Point defects in crystals that contain selenium: distance to the site's neighbours, change in volume per atom and substitution energy

The following table contains distance to the site's neighbours, change in volume per atom and substitution energy for 10 point defects in crystals that contain selenium. The values were calculated with UPET 0.3.1 at the PET-OMat-S level.

```
crystal	crystal structure	defect	mean distance to neighbours (Å)	change in volume (%)	substitution energy (eV)
Nb3Se4	P6_3/m	P-doped, cell of 42 atoms	2.62	-1.032	-0.1
ZnCu2GeSe4	I-42m	As-doped, cell of 32 atoms	2.39	-0.197	0.9
YSe	I4/mmm	P-doped, −2.4% biaxial strain in the (001) plane, cell of 32 atoms	2.70	-0.061	-0.3
MgCd2SeS2	Cm	P-doped, −2.4% biaxial strain in the (11-20) plane, cell of 24 atoms	2.47	0.350	2.3
Zn3SeS2	C222_1	P-doped, cell of 24 atoms	2.31	0.603	1.9
InTlCu2Se4	I-4	Pt-doped, cell of 32 atoms	2.47	1.208	1.0
ZnCdSe2	P6_3mc	Br-doped, −1.5% biaxial strain in the (0001) plane, cell of 32 atoms	2.81	1.243	0.5
BeSe	zinc blende	Au-doped, cell of 54 atoms	2.52	2.005	2.6
Cd4Hg2Se5S	P3m1	I-doped, cell of 36 atoms	3.08	2.022	0.3
GeSb2Te2Se2	R-3m	Br-doped, cell of 28 atoms	3.27	5.071	-0.7
```

Of all entries, the substitution energy is highest for Au-doped BeSe (2.6 eV) and lowest for Br-doped GeSb2Te2Se2 (-0.7 eV). Crystals with a higher substitution energy tend to have a smaller distance to the site's neighbours. This tendency is not followed by Au-doped BeSe and As-doped ZnCu2GeSe4. Although Au-doped BeSe has the higher substitution energy (2.6 eV against 0.9 eV), its distance to the site's neighbours is larger (2.52 Å against 2.39 Å).